The following table gives birefringence and maximum zone-centre phonon frequency without LO shift for 13 crystals of space group R-3. These are calculated values, obtained with VASP 6.6.1 at the PBE level.

\begin{tabular}{lrr}
\hline
crystal & birefringence, extraordinary less ordinary index & max. phonon at Γ, no LO shift (cm⁻¹) \\
\hline
NaAsF6 & 0.000 & 645.1 \\
RbAsF6 & 0.000 & 646.2 \\
Li8ZrO6 & 0.029 & 651.9 \\
AlGaF6 & 0.003 & 652.4 \\
La2TeO6 & -0.047 & 661.9 \\
TiZnO3 & -0.247 & 670.9 \\
MgTiO3 & -0.305 & 689.1 \\
La2MgTiO6 & -0.073 & 691.2 \\
LiTaO3 & -0.364 & 762.2 \\
LiNbO3 & -0.424 & 762.8 \\
La2MoO6 & 0.195 & 782.7 \\
La2WO6 & 0.150 & 817.8 \\
Na2MgC2O6 & -0.166 & 1404.5 \\
\hline
\end{tabular}

Of the crystals listed, Na2MgC2O6 has the highest maximum zone-centre phonon frequency without LO shift (1404.5 cm⁻¹) and NaAsF6 the lowest (645.1 cm⁻¹). In this table there is no clear relationship between birefringence and maximum zone-centre phonon frequency without LO shift. For the 3 entries that contain magnesium, the mean maximum zone-centre phonon frequency without LO shift is 928.3 cm⁻¹. The remaining entries have a mean of 705.4 cm⁻¹.